**Point defects in crystals that contain nitrogen: distance to the site's neighbours, change in volume per atom and density of states near the Fermi level**

The values of distance to the site's neighbours, change in volume per atom and density of states near the Fermi level in the table come from PBEsol calculations in VASP on 12 point defects in crystals that contain nitrogen.

| crystal | crystal structure | defect | mean distance to neighbours (Å) | change in volume (%) | DOS within 0.4 eV of the Fermi level (states/eV per atom) |
|---|---|---|---|---|---|
| VN | NiAs type | 25% S | 2.33 | 11.8 | 0.60 |
| Zr2HfTiN2 | Amm2 | B-doped, cell of 24 atoms | 2.29 | 1.8 | 0.53 |
| Nb3Mo3C5N | P31m | 11.1% Bi | 2.45 | 1.8 | 0.43 |
| ZrTiN2 | R-3m | V-doped, cell of 28 atoms | 2.15 | -0.6 | 0.42 |
| ZrTi2N3 | P-3m1 | Mo-doped, cell of 24 atoms | 2.22 | -1.6 | 0.40 |
| TiN | rock salt | 3.7% Sc | 2.15 | 0.6 | 0.39 |
| ZrHfTiN3 | P3m1 | O-doped, cell of 24 atoms | 2.27 | 0.3 | 0.36 |
| WN | P6_3/mmc | 25% Bi | 2.79 | 21.2 | 0.35 |
| TaNbN2 | P-3m1 | 16.7% O | 2.29 | 0.2 | 0.34 |
| TaN | WC type | 25% O | 2.24 | 0.7 | 0.33 |
| HfN | rock salt | S-doped, cell of 32 atoms | 2.43 | 3.0 | 0.29 |
| La2Hf3CN4 | R-3m | 25% O | 2.25 | -0.5 | 0.26 |

A larger distance to the site's neighbours tends to go with a larger change in volume per atom in this set. TaNbN2 with 16.7% O and TaN with 25% O run against this tendency: TaNbN2 with 16.7% O has the larger distance to the site's neighbours of the two (2.29 Å against 2.24 Å), yet its change in volume per atom, 0.2 %, is smaller than that of TaN with 25% O, 0.7 %. For the 5 crystals that contain titanium, the mean distance to the site's neighbours is 2.22 Å, while the remaining crystals average 2.40 Å.